### Volume per atom, band gap and density in crystals that contain cadmium, calculated values

LDA calculations in SIESTA supply the volume per atom, band gap and density for the 10 crystals that contain cadmium of this table. Such calculations leave open whether all of these crystals can be made. Several are known only on paper.

| crystal | structure | volume per atom (Å³) | band gap (eV) | density (g/cm³) |
|---|---|---|---|---|
| K2ZnCdAs2 | P-6m2 | 26.410 | 0.000 | 4.25 |
| CdCN2 | R-3m | 12.672 | 2.144 | 4.99 |
| CdZnS2 | F-43m | 21.455 | 1.496 | 4.68 |
| CdSiAsP | I2_12_12_1 | 21.728 | 1.182 | 4.71 |
| CdTiO3 | Pna2_1 | 10.653 | 2.259 | 6.49 |
| CdSnAs2 | R-3m | 22.058 | 0.000 | 7.17 |
| Cd3Se2S | Cmc2_1 | 26.274 | 0.821 | 5.55 |
| CdAg | CsCl type | 17.402 | 0.000 | 10.51 |
| ZnAlCdAgS4 | I-4 | 20.846 | 1.670 | 4.39 |
| CdGeAs2 | I-42d | 24.511 | 0.000 | 5.67 |

K2ZnCdAs2 has the largest volume per atom in the table (26.410 Å³). The smallest belongs to CdTiO3 (10.653 Å³). A larger volume per atom mostly goes with a smaller band gap. Compared with CdAg, CdSiAsP has the larger volume per atom (21.728 Å³ against 17.402 Å³) and still the larger band gap (1.182 eV against 0.000 eV). A mean volume per atom of 23.677 Å³ holds for the 4 crystals that contain arsenic, and one of 18.217 Å³ for the others.